Using AM05 as implemented in SIESTA, the volume per atom, band gap and density of 6 crystals of space group I-4m2 that contain nitrogen were calculated. The results are shown below. The mean atomic mass follows from the formula, so it is not a calculated result.

| crystal | volume per atom (Å³) | band gap (eV) | mean atomic mass (u) | density (g/cm³) |
|---|---|---|---|---|
| Mg4PNCl2 | 17.4 | 1.49 | 27 | 2.54 |
| Mg4AsNCl2 | 18.1 | 1.14 | 32 | 2.95 |
| Mg4SbNCl2 | 19.9 | 0.49 | 38 | 3.17 |
| Ti4CN | 12.7 | 0.00 | 36 | 4.74 |
| AlGa2N3 | 11.2 | 2.50 | 35 | 5.17 |
| Hf2Ti2CN | 14.2 | 0.00 | 80 | 9.31 |

Crystals with a higher mean atomic mass mostly also have a higher density. For Mg4SbNCl2 (mean atomic mass 38 u, density 3.17 g/cm³) and AlGa2N3 (mean atomic mass 35 u, density 5.17 g/cm³), the tendency fails: the higher mean atomic mass belongs to Mg4SbNCl2, yet its density is lower. That Mg4SbNCl2 is less dense than AlGa2N3 while having heavier atoms is explained by the volume per atom, which is 19.9 Å³ for Mg4SbNCl2 and 11.2 Å³ for AlGa2N3. Density follows directly from mass divided by volume per atom. Of all entries, Mg4PNCl2 has the lowest density at 2.54 g/cm³, and Hf2Ti2CN the highest at 9.31 g/cm³.

The calculations say nothing about whether all of these crystals can be made. A number of them are known only in theory.